### Crystals of space group Imm2 that contain carbon: densities of states near the Fermi level

Below are calculated values of densities of states near the Fermi level for 6 crystals of space group Imm2 that contain carbon. The calculations used PBE in ABINIT. Structures were relaxed beforehand with PBEsol. The mean atomic mass is not a calculated result. It follows from the formula.

| crystal | DOS within 0.2 eV of the Fermi level (states/eV per atom) | mean atomic mass (u) |
|---|---|---|
| Si3GeC2 | 0.1 | 30.2 |
| SiC | 0.2 | 20.0 |
| SnC3 | 0.2 | 38.7 |
| TaWC2 | 0.6 | 97.2 |
| TaMoC2 | 0.6 | 75.2 |
| TaNbC2 | 0.8 | 74.5 |

TaNbC2 has the highest density of states near the Fermi level in the table, at 0.8 states/eV per atom. Si3GeC2 has the lowest, at 0.1 states/eV per atom. A higher density of states near the Fermi level usually goes with a higher mean atomic mass here. This is a tendency, not a strict rule. TaNbC2 has a higher density of states near the Fermi level than TaWC2, at 0.8 states/eV per atom against 0.6 states/eV per atom. Yet its mean atomic mass is lower, at 74.5 u against 97.2 u.